This table holds the minimum optical phonon frequency and formation energy for 18 crystals that contain zinc. None of it is measured: the numbers were computed with PBEsol, using VASP 6.6.1.

```
crystal,min. optical phonon at Γ (cm⁻¹),formation energy (eV/atom)
BaZnCl2F2 (R-3m),-168,-2.0538
BaZnC2O6 (R-3m),-110,-1.9038
ZnN2 (I4/mmm),-87,0.9962
ZnHg2Te2S (Imm2),14,-0.2420
ZnSnBi2 (R3m),24,0.1128
Zn5Te2Se2S (R3m),33,-0.5439
MgZnTe2 (Pmn2_1),36,-0.5926
Zn4TeSe2S (P3m1),38,-0.5935
ZnO (P4_2/mnm),38,-1.4575
Zn2CdTe2Se (I-4m2),40,-0.4429
MgZn2CdO4 (R3m),44,-1.6387
Zn2BeSeS2 (Imm2),83,-0.8295
ZnAg3 (Cu3Au type),106,-0.0351
ZnBeS2 (P3m1),107,-0.9048
Sc2ZnSn (P4/mmm),109,-0.5024
ZnGeO3 (R-3),128,-1.6801
ZnPt (P4/mmm),160,-0.5616
Mg5ZnO6 (Cmmm),170,-2.5883
```

Of all the entries, Mg5ZnO6 has the highest minimum optical phonon frequency, at 170 cm⁻¹, and BaZnCl2F2 has the lowest, at −168 cm⁻¹. Plotting the minimum optical phonon frequency against the formation energy for this set gives no clear pattern.

For those new to these tables: negative frequencies are how imaginary modes are written here. Any such mode tells us the structure is not stable as built.